# Calculated band gaps of crystals that contain silicon

Calculations with VASP at the PBE level have now been completed for 8 crystals that contain silicon, and the table gives their band gaps. Before these calculations, all structures were relaxed with r2SCAN. As for the mean atomic mass, it is given by the formula rather than computed.

| crystal | band gap (eV) | mean atomic mass (u) |
|---|---|---|
| Si3GeO8 (P321) | 4.8 | 23.7 |
| SiGeSn2O8 (C2/m) | 1.8 | 38.8 |
| SnSiO3 (P2/c) | 2.4 | 39.0 |
| Si5Ge3 (Cm) | 0.3 | 44.8 |
| Si8GeSn2C (Cm) | 0.0 | 45.6 |
| SiGe2PbN4 (I-4) | 0.0 | 54.6 |
| TiWSi2Ge2 (C2) | 0.0 | 72.2 |
| WSiGe (C2/m) | 0.0 | 94.9 |

For the rest of the table the mean band gap is 0.1 eV, whereas the 3 crystals that contain oxygen average 3.0 eV. Crystals with a higher mean atomic mass mostly have a smaller band gap, though not in every case. Against this trend, SnSiO3 has a higher mean atomic mass than SiGeSn2O8 (39.0 u and 38.8 u), but its band gap of 2.4 eV is larger than the 1.8 eV of SiGeSn2O8.